Table: maximum zone-centre phonon frequency without LO shift, Poisson's ratio, transverse speed of sound and bulk modulus, crystals of three elements

Below are 12 crystals of three elements with their maximum zone-centre phonon frequency without LO shift, Poisson's ratio, transverse speed of sound and bulk modulus. All values were calculated in UPET 0.3.1 at the PET-OMAD-S level.

```
crystal            max. phonon at Γ, no LO shift (cm⁻¹)  Poisson's ratio  transverse speed of sound (km/s)  bulk modulus (GPa)
Cd2HgSe3 (I-4m2)                                 181.37           0.3703                             1.496               50.91
Hg2SeS (P3m1)                                    242.18           0.3825                             1.317               53.53
ZnGaCu (Pmmm)                                    262.36           0.3304                             2.187               89.00
PdWGe (P-62m)                                    294.95           0.3453                             2.411              227.76
Ta2AlCu (Pmmm)                                   341.09           0.3452                             2.176              166.89
Al3Rh2Ir (Cmmm)                                  349.21           0.2796                             3.230              203.02
PdPtSi (Amm2)                                    383.86           0.3947                             1.913              209.64
CaRh2Si2 (I4/mmm)                                412.36           0.2581                             3.418              124.60
VCu3S4 (I-42m)                                   431.78           0.4040                             2.079               94.01
HfTiN2 (R3m)                                     541.84           0.3314                             3.028              194.77
TaNbN2 (Pc)                                      550.58           0.2385                             4.066              306.40
Ti4NbN5 (R-3m)                                   615.57           0.2651                             5.021              279.57
```

On the whole, crystals with a higher transverse speed of sound have a lower Poisson's ratio, though not without exception. The trend fails for VCu3S4 and Cd2HgSe3. Although the transverse speed of sound of VCu3S4 is higher (2.079 km/s, against 1.496 km/s), its Poisson's ratio is higher, at 0.4040 against 0.3703. Averaged over the 3 crystals that contain nitrogen, the Poisson's ratio is 0.2783. The remaining crystals average 0.3456.